Crystals of space group I4/mmm that contain gold: density and elastic constant C12

Below are 14 crystals of space group I4/mmm that contain gold. For each, the density and elastic constant C12 are given. The values come from PET-OMAD-S calculations in UPET.

```
crystal   density (g/cm³)  C12 (GPa)
SrAu2Si2             9.22      45.72
In2AuSn2             9.23      48.54
Hf2Au               15.45      79.42
CuAuSn              11.88      79.93
AgAuSn              11.90      90.86
YAu2                13.27      92.24
InAu2               15.07      92.81
LuAu2               16.19      95.56
Au2Sn               14.70      97.53
AuPdSn              12.67      99.53
ScAu2               13.65     122.31
ZrAu2               14.75     157.12
Ta8Au               17.29     167.06
HfAu2               17.68     172.26
```

The elastic constant C12 and the density tend to rise together. A higher elastic constant C12 usually comes with a higher density. Compare AuPdSn and Hf2Au. The elastic constant C12 of AuPdSn is higher: 99.53 GPa against 79.42 GPa. But its density is lower: 12.67 g/cm³ against 15.45 g/cm³. Same elastic constant C12, nearly: 79.42 GPa for Hf2Au, 79.93 GPa for CuAuSn. The density, however, is 15.45 g/cm³ and 11.88 g/cm³.